Calculated with PBEsol in Quantum ESPRESSO, the change in volume per atom and distance to the site's neighbours of 8 point defects in crystals that contain nitrogen are collected in the table below.

```json
[
  {"crystal": "GaB4N5", "crystal structure": "R3m", "defect": "20% C", "change in volume (%)": 0.428, "mean distance to neighbours (Å)": 1.593},
  {"crystal": "ScAl3N4", "crystal structure": "P3m1", "defect": "Si-doped, cell of 32 atoms", "change in volume (%)": -0.687, "mean distance to neighbours (Å)": 1.800},
  {"crystal": "GaAl3N4", "crystal structure": "P3m1", "defect": "25% C, +3% biaxial strain in the (0001) plane", "change in volume (%)": 4.464, "mean distance to neighbours (Å)": 2.026},
  {"crystal": "InN", "crystal structure": "rock salt", "defect": "W-doped, cell of 32 atoms", "change in volume (%)": 1.294, "mean distance to neighbours (Å)": 2.130},
  {"crystal": "ZrN", "crystal structure": "NiAs type", "defect": "25% C", "change in volume (%)": 2.094, "mean distance to neighbours (Å)": 2.283},
  {"crystal": "YSc4N5", "crystal structure": "I4/m", "defect": "5% O", "change in volume (%)": -0.312, "mean distance to neighbours (Å)": 2.323},
  {"crystal": "YSc2N3", "crystal structure": "P2/m", "defect": "O-doped, cell of 24 atoms", "change in volume (%)": -0.399, "mean distance to neighbours (Å)": 2.332},
  {"crystal": "Zr3HfCN3", "crystal structure": "P3m1", "defect": "8.33% O", "change in volume (%)": 0.061, "mean distance to neighbours (Å)": 2.426}
]
```

The largest change in volume per atom in the table belongs to GaAl3N4 with 25% C (4.464 %), the smallest to Si-doped ScAl3N4 (-0.687 %). Distance to the site's neighbours and change in volume per atom do not appear to be related in any clear way here. The 3 crystals that contain scandium have a mean change in volume per atom of -0.466 %. The others average 1.668 %.